The table below lists the band gaps of 6 crystals of space group R3m that contain sulfur, as calculated with MS2 in VASP 6.6.1. The geometries were taken from an earlier relaxation with PBE. The mean atomic mass is determined by the formula alone and does not come from the calculations.

```
crystal   mean atomic mass (u)  band gap (eV)
Zn4SeS3                  54.58           1.80
NaScTeS                  56.90           0.88
Cd7SeS6                  75.59           1.00
Cd4SeS3                  78.10           1.00
Cd5Se2S3                 81.62           0.97
Pb7SeS6                 122.98           1.05
```

Within this table, the mean atomic mass gives no clear indication of the band gap.